Maximum zone-centre phonon frequency without LO shift, minimum optical phonon frequency, Debye temperature and longitudinal speed of sound of crystals that contain selenium

The table lists maximum zone-centre phonon frequency without LO shift, minimum optical phonon frequency, Debye temperature and longitudinal speed of sound for 12 crystals that contain selenium. All values were calculated with PET-OMAD-S in UPET 0.3.1.

\begin{tabular}{lrrrr}
\hline
crystal & max. phonon at Γ, no LO shift (cm⁻¹) & min. optical phonon at Γ (cm⁻¹) & elastic Debye temperature (K) & longitudinal speed of sound (km/s) \\
\hline
Pb2TeSe (P4/mmm) & 83.3 & -34.9 & 168 & 2.95 \\
Ge3Sn2Te2Se3 (R3m) & 177.7 & 37.1 & 202 & 3.26 \\
Cd2HgSe2S (Imm2) & 252.2 & 27.1 & 171 & 3.41 \\
Hg5Te2Se3 (R3m) & 170.7 & 13.7 & 132 & 2.78 \\
BeCd2Se3 (I-4m2) & 470.2 & 39.3 & 227 & 3.97 \\
Zn3CdSe3S (R3m) & 280.1 & 56.3 & 255 & 4.26 \\
Mg5TeSe4 (I-4m2) & 306.1 & 39.0 & 215 & 4.20 \\
Zn4CdSe4S (R3m) & 315.2 & 31.3 & 257 & 4.25 \\
Mg2Cd2SeS3 (Cmmm) & 287.7 & 56.1 & 357 & 5.14 \\
Ge4Te2SeS (C2/m) & 172.0 & -87.8 & 270 & 4.13 \\
Ag2HgSnSe3S (Cm) & 304.5 & 23.1 & 163 & 3.32 \\
GaAuSiSe4 (I-4) & 403.8 & 34.0 & 208 & 3.31 \\
\hline
\end{tabular}

The Debye temperature follows the longitudinal speed of sound in most cases. A higher longitudinal speed of sound tends to mean a higher Debye temperature. Compare Cd2HgSe2S with GaAuSiSe4. Cd2HgSe2S has the higher longitudinal speed of sound (3.41 km/s against 3.31 km/s), but its Debye temperature is lower (171 K against 208 K). Zn3CdSe3S and Ge4Te2SeS do not follow the trend either. The longitudinal speed of sound of Zn3CdSe3S (4.26 km/s) is higher than that of Ge4Te2SeS (4.13 km/s), but the Debye temperature of Zn3CdSe3S (255 K) is lower than the Debye temperature of Ge4Te2SeS (270 K). Longitudinal speed of sound ranges from 2.78 km/s for Hg5Te2Se3 to 5.14 km/s for Mg2Cd2SeS3.

The phonon frequencies are listed below. A negative entry marks an imaginary frequency, which shows that this form of the structure is not stable.